Table of maximum zone-centre phonon frequency without LO shift, longitudinal speed of sound, Debye temperature and density for crystals that contain iridium

This entry covers 9 crystals that contain iridium. Their maximum zone-centre phonon frequency without LO shift, longitudinal speed of sound, Debye temperature and density come from LDA calculations run in VASP 6.6.1.

```json
[
  {"crystal": "RhIr3O8", "structure": "Cmmm", "max. phonon at Γ, no LO shift (cm⁻¹)": 792, "longitudinal speed of sound (km/s)": 6.46, "elastic Debye temperature (K)": 477.4, "density (g/cm³)": 10.82},
  {"crystal": "TaMnAlIr", "structure": "F-43m", "max. phonon at Γ, no LO shift (cm⁻¹)": 319, "longitudinal speed of sound (km/s)": 5.65, "elastic Debye temperature (K)": 426.4, "density (g/cm³)": 13.84},
  {"crystal": "NiIr3", "structure": "P4/mmm", "max. phonon at Γ, no LO shift (cm⁻¹)": 258, "longitudinal speed of sound (km/s)": 5.56, "elastic Debye temperature (K)": 441.3, "density (g/cm³)": 20.22},
  {"crystal": "AlIr", "structure": "CsCl type", "max. phonon at Γ, no LO shift (cm⁻¹)": 296, "longitudinal speed of sound (km/s)": 5.36, "elastic Debye temperature (K)": 384.4, "density (g/cm³)": 13.78},
  {"crystal": "MgZrAlIr", "structure": "F-43m", "max. phonon at Γ, no LO shift (cm⁻¹)": 339, "longitudinal speed of sound (km/s)": 5.34, "elastic Debye temperature (K)": 366.2, "density (g/cm³)": 8.66},
  {"crystal": "AlCuIr2", "structure": "P4/mmm", "max. phonon at Γ, no LO shift (cm⁻¹)": 329, "longitudinal speed of sound (km/s)": 5.23, "elastic Debye temperature (K)": 383.3, "density (g/cm³)": 15.36},
  {"crystal": "HfIr3", "structure": "Cu3Au type", "max. phonon at Γ, no LO shift (cm⁻¹)": 182, "longitudinal speed of sound (km/s)": 5.16, "elastic Debye temperature (K)": 389.0, "density (g/cm³)": 21.05},
  {"crystal": "IrSbS", "structure": "Pmn2_1", "max. phonon at Γ, no LO shift (cm⁻¹)": 367, "longitudinal speed of sound (km/s)": 5.15, "elastic Debye temperature (K)": 357.7, "density (g/cm³)": 10.19},
  {"crystal": "Hf2AgIrSn2", "structure": "R3m", "max. phonon at Γ, no LO shift (cm⁻¹)": 192, "longitudinal speed of sound (km/s)": 4.35, "elastic Debye temperature (K)": 278.8, "density (g/cm³)": 11.93}
]
```

RhIr3O8 has the highest maximum zone-centre phonon frequency without LO shift in the table, at 792 cm⁻¹, and HfIr3 the lowest, at 182 cm⁻¹. The maximum zone-centre phonon frequency without LO shift mostly falls as the density rises. AlCuIr2 and Hf2AgIrSn2 go against this: AlCuIr2 has a density of 15.36 g/cm³ and Hf2AgIrSn2 one of 11.93 g/cm³, but the maximum zone-centre phonon frequency without LO shift is 329 cm⁻¹ for AlCuIr2 and 192 cm⁻¹ for Hf2AgIrSn2, so that of AlCuIr2 is higher. LDA usually gives volumes slightly smaller than measured, and so densities slightly too high.